# Data set of Debye temperature, volume per atom, longitudinal speed of sound and shear modulus for crystals of space group Cmm2

Each row of the table is one of 15 crystals of space group Cmm2, and the columns give the Debye temperature, volume per atom, longitudinal speed of sound and shear modulus. All values come from calculations with MACE-MPA-0, run in MACE.

```
crystal      elastic Debye temperature (K)  volume per atom (Å³)  longitudinal speed of sound (km/s)  shear modulus (GPa)
MgZn3Se2S2                             296                 22.72                                 4.8                 25.6
Hf2TaIrO8                              416                 12.23                                 5.8                 79.9
TaNbMo2                                347                 16.95                                 5.7                 80.6
Hf2SiGeO8                              592                 10.60                                 6.9                118.1
MnCoF4                                 407                 13.32                                 5.7                 32.9
Al2In2Sb3N                             195                 26.36                                 3.8                 15.6
AlIn3Sb2P2                             234                 29.35                                 4.2                 22.4
HfSiGeSnO8                             621                 10.63                                 7.3                116.3
Zr2Ta5NbSi4                            400                 16.89                                 5.6                101.3
MnFe4Co3                               453                 11.56                                 5.8                 77.4
Zr2V3W4Mo                              327                 16.45                                 5.4                 72.3
ScHf2NbO8                              523                 12.53                                 6.8                 92.0
Si5GeSn2                               322                 24.18                                 5.3                 30.2
Mg2TaSb3O12                            563                 11.65                                 6.8                 92.6
Al2In2AsP3                             348                 24.09                                 5.7                 35.4
```

Looking at the longitudinal speed of sound and the Debye temperature side by side, the two tend to rise together. Compare TaNbMo2 with Zr2Ta5NbSi4. Although TaNbMo2 has the higher longitudinal speed of sound (5.7 km/s, against 5.6 km/s for Zr2Ta5NbSi4), its Debye temperature of 347 K is lower than the 400 K of Zr2Ta5NbSi4. The highest Debye temperature in the table belongs to HfSiGeSnO8, at 621 K. The lowest belongs to Al2In2Sb3N, at 195 K. Averaged over the 5 crystals that contain oxygen, the Debye temperature is 543 K. For the remaining crystals the mean is 333 K.